### Density and transverse speed of sound of crystals of space group P1

The table lists the density and transverse speed of sound of 7 crystals of space group P1, calculated with MACE-MPA-0 in MACE.

| crystal | density (g/cm³) | transverse speed of sound (km/s) |
|---|---|---|
| ZrHf2SnO8 | 7.99 | 3.230 |
| Ta4Nb2CN2 | 12.70 | 2.896 |
| Ta5NbCN2 | 13.91 | 2.795 |
| ZrHf2Ge3N8 | 7.25 | 2.609 |
| La8Se3S5O4 | 5.56 | 2.332 |
| K4ZnCd3O6 | 4.22 | 2.139 |
| Na3AgGe2S6 | 2.85 | 1.946 |

ZrHf2SnO8 has the highest transverse speed of sound, 3.230 km/s, while Na3AgGe2S6 has the lowest, 1.946 km/s. Crystals with a higher transverse speed of sound mostly have a higher density as well. Compare ZrHf2SnO8 and Ta5NbCN2: the transverse speed of sound is 3.230 km/s for ZrHf2SnO8 and 2.795 km/s for Ta5NbCN2, while the density is 7.99 g/cm³ and 13.91 g/cm³. So the crystal with the higher transverse speed of sound here has the lower density.